These are my PET-MAD-S 1.6 results from UPET 0.3.1 for 9 crystals of space group R-3m, listing the elastic constant C13, Debye temperature and isotopically pure lattice thermal conductivity at 300 K of each.

| crystal | C13 (GPa) | elastic Debye temperature (K) | lattice thermal conductivity at 300 K, single isotopes (W/(m K)) |
|---|---|---|---|
| InCuO2 | 109.69 | 335.61 | 19.3 |
| Sc4GaN5 | 94.62 | 789.65 | 9.0 |
| Si3Ge3N8 | 89.91 | 993.43 | 50.1 |
| ZnGeN2 | 86.42 | 589.65 | 5.9 |
| Sc3AlN4 | 84.13 | 923.22 | 19.8 |
| Y2ScInN4 | 83.07 | 575.81 | 8.3 |
| GaAlN2 | 80.79 | 866.17 | 11.6 |
| Al4GaN5 | 57.34 | 1005.19 | 17.5 |
| KLaTe2 | 15.43 | 179.99 | 2.4 |

- I get the highest Debye temperature for Al4GaN5, 1005.19 K, and the lowest Debye temperature for KLaTe2, 179.99 K.
- Crystals with a higher isotopically pure lattice thermal conductivity at 300 K mostly have a higher Debye temperature as well, though not in every case.
- One case that doesn't fit is InCuO2 compared with Sc4GaN5. The isotopically pure lattice thermal conductivity at 300 K of InCuO2 is 19.3 W/(m K) and that of Sc4GaN5 is 9.0 W/(m K), but the Debye temperature of InCuO2 (335.61 K) is lower than the 789.65 K of Sc4GaN5.
- Another exception is Sc3AlN4: its isotopically pure lattice thermal conductivity at 300 K is higher than that of Al4GaN5 (19.8 W/(m K) against 17.5 W/(m K)), yet its Debye temperature is lower (923.22 K against 1005.19 K).